# Effective electron mass, band gap and effective hole mass in crystals that contain strontium

The following table contains the effective electron mass, band gap and effective hole mass of 15 crystals that contain strontium. None of the values are measured. They were obtained from calculations with PBEsol in VASP.

```
crystal              electron mass (mₑ)  band gap (eV)  hole mass (mₑ)
Ba3SrCl8 (Pm-3m)                    0.6            5.0            1.11
SrZrO3 (P6_3/mmc)                   0.6            3.3            1.60
SrCaO2 (P-6m2)                      0.7            3.0            0.77
Cs2SrV4O12 (P4/mmm)                 2.2            2.6            2.70
SrO2 (Cmcm)                         1.1            2.5            1.51
SrPbI2F2 (R-3m)                     1.4            2.4            1.26
SrTiO3 (P6_3/mmc)                   0.6            1.8            1.44
SrPbNF (R3m)                        0.3            1.5            1.84
SrCa3Te4 (Pm-3m)                    0.3            1.4            0.30
Sr2MnGeO6 (P-3m1)                   1.7            1.3            2.78
BaNa3Sr2P3 (Amm2)                   0.4            1.2            0.30
Sr2ZnH6 (I4/mmm)                    0.4            1.1            0.25
Sr3SnTe4 (Pm-3m)                    0.1            0.7            0.09
Sr2ZrSnS6 (P-3m1)                   0.4            0.5            0.60
SrPb3S4 (Pm-3m)                     0.1            0.3            0.12
```

The effective hole mass and the effective electron mass tend to rise together: most crystals with a larger effective hole mass also have a larger effective electron mass. Not every pair follows this rule. With 1.84 mₑ against 0.77 mₑ, SrPbNF has a larger effective hole mass than SrCaO2, but its effective electron mass is smaller: 0.3 mₑ compared with 0.7 mₑ. The largest effective hole mass in the table belongs to Sr2MnGeO6 (2.78 mₑ), while Sr3SnTe4 has the smallest (0.09 mₑ).